The following table brings together 8 crystals that contain silver, with degree of spin polarisation near the Fermi level, Fermi velocity and net spin moment per atom for each, as calculated with PBE in the program FLEUR MaX-R8.1. The structures themselves were not optimized in this step but had already been relaxed with PBEsol.

```
crystal   structure  degree of spin polarisation (%)  mean Fermi velocity (×10⁵ m/s)  net moment per atom (μB)
TiAg3    Cu3Au type                            53.90                            2.44                      0.51
CoAg2     CdI2 type                            65.25                            4.01                      0.55
AgRu        WC type                             2.37                            3.35                      0.25
CoCuAg2     Heusler                            77.08                            2.48                      0.40
CoCuAg         P3m1                            62.13                            3.85                      0.53
Co2AgSn       F-43m                            71.22                            2.20                      0.67
Co3Ag         P-6m2                            66.66                            2.87                      1.22
CoAg3          Pmm2                            71.11                            2.65                      0.42
```

The net spin moment per atom spans a range from 0.25 μB for AgRu up to 1.22 μB for Co3Ag. Knowing the net spin moment per atom of a crystal here says little about its degree of spin polarisation near the Fermi level, as the two do not follow each other in any clear way.